# Table of Fermi velocity and density of states near the Fermi level for crystals with the zinc-blende structure

We calculate the Fermi velocity and density of states near the Fermi level of 9 crystals with the zinc-blende structure. We use LDA and run the calculations in Elk. The table below shows the results. PBEsol provides the relaxed structures. The calculations here start from them. We list the mean atomic mass for comparison. It comes from the formula, not from the calculations.

```
crystal  mean atomic mass (u)  mean Fermi velocity (×10⁵ m/s)  DOS within 0.2 eV of the Fermi level (states/eV per atom)
GePb                    139.9                            8.40                                                       0.18
HfN                      96.2                            7.35                                                       0.32
TaC                      96.5                            6.84                                                       0.37
CoSi                     43.5                            5.84                                                       0.49
NbC                      52.5                            5.33                                                       0.50
MoN                      55.0                            4.07                                                       0.99
TaN                      97.5                            3.98                                                       0.62
NbN                      53.5                            3.90                                                       0.66
NbP                      61.9                            2.93                                                       1.03
```

Crystals with a higher density of states near the Fermi level mostly have a lower Fermi velocity. An exception is MoN against TaN. Its density of states near the Fermi level is higher (0.99 states/eV per atom against 0.62 states/eV per atom), yet its Fermi velocity is higher (4.07 ×10⁵ m/s against 3.98 ×10⁵ m/s).